Data set on crystals that contain indium: mean nearest-neighbour distance and formation energy

In the table, 18 crystals that contain indium are listed together with their mean nearest-neighbour distance and formation energy, obtained from PBE calculations performed in Quantum ESPRESSO 7.5. Unlike the other columns, the mean atomic mass is obtained directly from the composition.

| crystal | structure | mean nearest-neighbour distance (Å) | mean atomic mass (u) | formation energy (eV/atom) |
|---|---|---|---|---|
| AlIn2B5N8 | P3m1 | 1.65 | 26.42 | -0.27 |
| InBN2 | Cm | 1.74 | 38.41 | 0.10 |
| ScInO3 | R32 | 2.11 | 41.55 | -2.48 |
| Ga2InAsN2 | I-4m2 | 2.15 | 59.53 | -0.02 |
| LaInPdO4 | I4mm | 2.17 | 60.59 | -1.69 |
| ZnIn4SnN6 | Cm | 2.10 | 60.62 | 0.09 |
| YIn3N4 | Cmmm | 2.35 | 61.17 | -0.20 |
| AlIn3AsP3 | Pmmm | 2.66 | 67.41 | -0.06 |
| In2Ag3BiO6 | C2/m | 2.14 | 71.52 | -0.95 |
| GaIn2AsP2 | P3m1 | 2.50 | 72.71 | -0.28 |
| Ga2In4As4PN | C222 | 2.40 | 78.62 | -0.15 |
| In3Ni8Bi | P-6m2 | 2.54 | 85.25 | 0.03 |
| AlGa2InSb4 | Pm | 2.71 | 96.04 | -0.14 |
| Nb6InSn | Pm-3 | 2.71 | 98.87 | -0.07 |
| La2InCu2 | P4/mbm | 2.88 | 103.95 | -0.35 |
| GaIn4Sb4P | Cm | 2.69 | 104.70 | -0.13 |
| K2InAuI6 | P4/mmm | 3.15 | 115.14 | -0.84 |
| InAuSn3 | Cc | 2.90 | 133.58 | -0.08 |

Of the crystals listed, K2InAuI6 has the largest mean nearest-neighbour distance, 3.15 Å, and AlIn2B5N8 has the smallest mean nearest-neighbour distance, 1.65 Å. A broad positive relation between mean nearest-neighbour distance and mean atomic mass is observed: a larger mean nearest-neighbour distance mostly goes with a higher mean atomic mass. Compare AlIn3AsP3 and Ga2In4As4PN: the mean nearest-neighbour distance is larger for AlIn3AsP3 (2.66 Å against 2.40 Å), whereas the mean atomic mass of AlIn3AsP3 is lower (67.41 u against 78.62 u). This does not follow the tendency.